Formation energy, mean nearest-neighbour distance and density of crystals of three elements

Calculated values, PBEsol+D3 in SIESTA 5.4.2: formation energy, mean nearest-neighbour distance and density for 10 crystals of three elements, one row per crystal.

| crystal | structure | formation energy (eV/atom) | mean nearest-neighbour distance (Å) | density (g/cm³) |
|---|---|---|---|---|
| NaMgF3 | cubic perovskite | -3.402 | 2.1243 | 2.87 |
| LaAuO2 | R-3m | -2.231 | 2.1086 | 8.09 |
| ZnSnO3 | R32 | -1.763 | 2.0364 | 6.76 |
| Si2GeN4 | P2_1/m | -1.030 | 1.7516 | 3.94 |
| KIO4 | I4_1/a | -0.707 | 1.9849 | 3.83 |
| Ga4AsP3 | P-43m | -0.377 | 2.3720 | 4.47 |
| Ga3AsP2 | Imm2 | -0.373 | 2.3698 | 4.57 |
| Sb4Se3S3 | C2/m | -0.332 | 2.7401 | 5.51 |
| Cd2PCl | P3m1 | -0.331 | 2.5199 | 4.62 |
| AgAuS | Cmcm | 0.040 | 2.4438 | 10.18 |

The formation energy and the mean nearest-neighbour distance tend to rise together in this table, although a few rows break the pattern. Compare Si2GeN4 and NaMgF3. The formation energy of Si2GeN4 is higher (-1.030 eV/atom against -3.402 eV/atom), and still its mean nearest-neighbour distance is smaller (1.7516 Å against 2.1243 Å). KIO4 and LaAuO2 also go against the trend. KIO4 has the higher formation energy of the two (-0.707 eV/atom against -2.231 eV/atom), but its mean nearest-neighbour distance is smaller than that of LaAuO2 (1.9849 Å against 2.1086 Å). I split the table: the 3 crystals that contain phosphorus average -0.360 eV/atom in formation energy, the remaining ones -1.346 eV/atom.